This table lists 13 films that contain oxygen with their electron affinity and minimum direct gap. All values were calculated with RPBE in GPAW 26.7.0. Before these calculations, the crystal structures had been relaxed with PBEsol.

```
crystal        crystal structure                     film  electron affinity (eV)  minimum direct gap (eV)
LiTaO3(11-20)                R3c                    5.1 Å                    2.31                     3.83
Li2GeO3(100)              Cmc2_1                    9.6 Å                    2.14                     3.94
HfO2(100)               P4_2/nmc                   10.7 Å                    1.69                     3.85
Al2O3(0001)                 R-3c                   17.4 Å                    1.51                     4.87
ZrSO(001)                  P2_13                    5.7 Å                    3.12                     2.45
GeO2(001)                   Pbcn                    7.2 Å                    5.15                     2.14
ZrO2(100)               P4_2/nmc                    9.0 Å                    2.19                     2.96
Ga3InO6(100)                   –  12 Å, In at the surface                    4.49                     2.23
TaNO(100)                   C2/m                   12.4 Å                    4.66                     2.32
Ta2O5(010)                  Pmmn                   19.5 Å                    4.68                     1.75
SiO2(0001)                P3_221                    9.1 Å                    4.13                     3.96
GeSnO4(100)              P-42_1m                    6.9 Å                    5.95                     1.93
SnO2(0001)                P3_121                   10.4 Å                    5.11                     1.87
```

Sorting by electron affinity brings out a trend: the minimum direct gap is mostly smaller where the electron affinity is larger, even if not in every case. Not every pair follows this. SiO2(0001) has a larger electron affinity than ZrO2(100), 4.13 eV against 2.19 eV, yet its minimum direct gap is larger: 3.96 eV against 2.96 eV.

Likewise, GeO2(001) has a larger electron affinity than Ta2O5(010) (5.15 eV and 4.68 eV, respectively), while its minimum direct gap is larger than that of Ta2O5(010) (2.14 eV against 1.75 eV). Of all entries, Al2O3(0001) has the largest minimum direct gap (4.87 eV) and Ta2O5(010) the smallest (1.75 eV).